The table below lists the density, volume per atom and minimum direct gap of 12 crystals that contain thallium, all calculated with r2SCAN+rVV10 in VASP 6.6.1.

| crystal | structure | density (g/cm³) | volume per atom (Å³) | minimum direct gap (eV) |
|---|---|---|---|---|
| NaTlGeF6 | F-43m | 5.012 | 15.240 | 5.67 |
| LiTlGeF6 | F-43m | 5.288 | 13.885 | 5.17 |
| TlF | Pbcm | 9.098 | 20.385 | 3.30 |
| TaTl3O4 | I-43m | 9.047 | 19.687 | 3.11 |
| TlI | zinc blende | 4.628 | 59.437 | 2.99 |
| TlI | Cmcm | 7.142 | 38.512 | 2.42 |
| NaTl2RhF6 | Fm-3m | 7.244 | 14.869 | 2.37 |
| TlI | CsCl type | 7.448 | 36.931 | 2.36 |
| NbTl3P2Cl2 | Fmm2 | 5.975 | 29.143 | 1.34 |
| Tl3AsSeS2 | Cm | 7.197 | 27.393 | 1.15 |
| TlCu7O4 | P2/m | 6.937 | 14.226 | 0.71 |
| Ga4Tl4Se7S | Pm | 6.441 | 27.090 | 0.46 |

Of the crystals in the table, TlF has the highest density, at 9.098 g/cm³, and TlI (zinc blende) has the lowest density, at 4.628 g/cm³. In this table the minimum direct gap and the density are not related in any clear way.